For 10 films with (100) faces, the density of states near the Fermi level and mean nearest-neighbour distance were calculated with PBEsol. The calculations were performed with GPAW 26.7.0, and the results are collected in the table.

```
crystal          crystal structure                    film  DOS within 0.2 eV of the Fermi level (states/eV per atom)  mean nearest-neighbour distance (Å)
CeNi2B2C(100)               I4/mmm                   3.6 Å                                                       1.58                                1.808
NbW(100)                      Cmmm                   9.6 Å                                                       1.25                                2.693
CoAg2Sn(100)                P4/nmm                   4.1 Å                                                       1.11                                2.571
Ti2Ge2SnSb(100)                  –  7 Å, Sn at the surface                                                       0.89                                2.685
Ru3AsP2(100)                     –  8 Å, As at the surface                                                       0.80                                2.357
SrPd2Ge2(100)               I4/mmm                   8.7 Å                                                       0.57                                2.608
NiGe(100)                     Pnma                  13.3 Å                                                       0.46                                2.337
V3B4(100)                     Immm                   7.4 Å                                                       0.44                                1.929
GaSn2Pb2(100)                 P2/c                  18.3 Å                                                       0.42                                2.901
AlCuAg(100)                   I4mm                   7.8 Å                                                       0.31                                2.553
```

The highest density of states near the Fermi level in the table is found for CeNi2B2C(100), at 1.58 states/eV per atom, and the lowest for AlCuAg(100), at 0.31 states/eV per atom. The mean nearest-neighbour distance does not follow the density of states near the Fermi level in any clear way for these crystals.